Computed lattice parameter c and volume per atom for crystals of space group P4/nmm that contain fluorine

Each row of the table is one of 6 crystals of space group P4/nmm that contain fluorine. The columns give the lattice parameter c and volume per atom. These are results of PBE+D3(BJ) calculations in CP2K.

| crystal | c (Å) | volume per atom (Å³) |
|---|---|---|
| BaIF | 8.020 | 29.35 |
| PbBrF | 7.584 | 22.57 |
| BaBrF | 7.520 | 25.96 |
| SrBrF | 7.323 | 22.03 |
| BaClF | 7.270 | 23.47 |
| SrClF | 6.980 | 20.06 |

No crystal in the table has a volume per atom above that of BaIF, which is 29.35 Å³. No crystal has one below that of SrClF, which is 20.06 Å³. The volume per atom and the lattice parameter c tend to rise together. There may be exceptions. An exception is BaBrF. Its volume per atom of 25.96 Å³ is larger than the 22.57 Å³ of PbBrF. Its lattice parameter c of 7.520 Å is smaller than the 7.584 Å of PbBrF. The series BaClF 23.47 Å³, BaBrF 25.96 Å³, BaIF 29.35 Å³ replaces one element by the next one down the group. Each step raises the volume per atom. Group the crystals by whether they contain barium. There are 3 that do, with a mean volume per atom of 26.26 Å³. The others have a mean volume per atom of 21.55 Å³.